Results for crystals that contain arsenic: mean nearest-neighbour distance and density

Calculated with r2SCAN in VASP, the mean nearest-neighbour distance and density of 9 crystals that contain arsenic are collected in the table below.

| crystal | structure | mean nearest-neighbour distance (Å) | density (g/cm³) |
|---|---|---|---|
| Ag3As | Pmm2 | 2.87 | 9.26 |
| BaRu2As2 | I4/mmm | 2.63 | 7.55 |
| Ga2In3AsN4 | Imm2 | 2.13 | 6.46 |
| Ga5As4P | Cm | 2.42 | 5.08 |
| Cs2PdAs2 | Cmcm | 2.91 | 5.03 |
| CaInAs | P6_3/mmc | 3.07 | 4.96 |
| Al3In3Sb4As2 | P3m1 | 2.62 | 4.90 |
| Al6SbAs3P2 | Cm | 2.43 | 3.43 |
| Al4AsP3 | P-4m2 | 2.38 | 2.72 |

At 3.07 Å, the mean nearest-neighbour distance of CaInAs is the largest in the set, and at 2.13 Å, that of Ga2In3AsN4 is the smallest. In this table, the density and the mean nearest-neighbour distance show no clear relation. The density barely differs between Ga5As4P (5.08 g/cm³) and Cs2PdAs2 (5.03 g/cm³), while the mean nearest-neighbour distance does: 2.42 Å against 2.91 Å.